# Calculated densities of states near the Fermi level of crystals of space group P-6m2

The table lists the densities of states near the Fermi level of 11 crystals of space group P-6m2, calculated with LDA in FLEUR. Structural relaxation was carried out earlier with a separate method, r2SCAN. The column for mean atomic mass is derived from the formula, not from the calculations.

| crystal | mean atomic mass (u) | DOS within 0.2 eV of the Fermi level (states/eV per atom) |
|---|---|---|
| ZrTaInC | 100 | 0.36 |
| Ta4WN5 | 98 | 0.24 |
| Cr2SbTe | 88 | 0.63 |
| Ta3MoN4 | 87 | 0.37 |
| TaMoN2 | 76 | 0.38 |
| V2W3C5 | 71 | 0.55 |
| TaVC2 | 64 | 0.48 |
| HfTiN2 | 64 | 0.28 |
| Nb4AlSiN2 | 57 | 0.40 |
| Nb3MoN4 | 54 | 0.27 |
| V3MoN4 | 38 | 0.33 |

The data give no clear sign that the mean atomic mass depends on the density of states near the Fermi level. The mean density of states near the Fermi level is 0.32 states/eV per atom among the 7 crystals that contain nitrogen and 0.51 states/eV per atom among the others.